**Results for crystals that contain cadmium: extinction coefficient at 193 nm, formation energy and refractive index at 589 nm**

We calculated the extinction coefficient at 193 nm, formation energy and refractive index at 589 nm of 9 crystals that contain cadmium with HSE06, running VASP 6.6.1, and the values are set out in the table below.

```
crystal                    extinction coefficient at 193 nm  formation energy (eV/atom)  refractive index at 589 nm
CdGeP2 (I-42d)                                         2.54                      -0.154                         3.5
CdCu2SiTe4 (Aem2)                                      2.14                      -0.288                         3.5
CdCu2SiTe4 (Ama2)                                      2.03                      -0.285                         3.3
Ba3CdO4 (Amm2)                                         0.29                      -2.157                         2.1
Mg5CdO6 (P-6m2)                                        0.25                      -2.437                         1.7
CsCdF3 (cubic perovskite)                              0.01                      -2.569                         1.5
RbCdF3 (cubic perovskite)                              0.00                      -2.561                         1.4
KCdF3 (cubic perovskite)                               0.00                      -2.540                         1.4
NaCdF3 (cubic perovskite)                              0.02                      -2.362                         1.4
```

Splitting the table into the 4 crystals that contain fluorine and the rest gave mean values of the extinction coefficient at 193 nm of 0.01 and 1.45, respectively. Crystals with a higher refractive index at 589 nm tended to have a higher extinction coefficient at 193 nm as well. This did not hold for CsCdF3 and NaCdF3. The refractive index at 589 nm of CsCdF3 was higher (1.5 against 1.4), while its extinction coefficient at 193 nm was lower (0.01 against 0.02).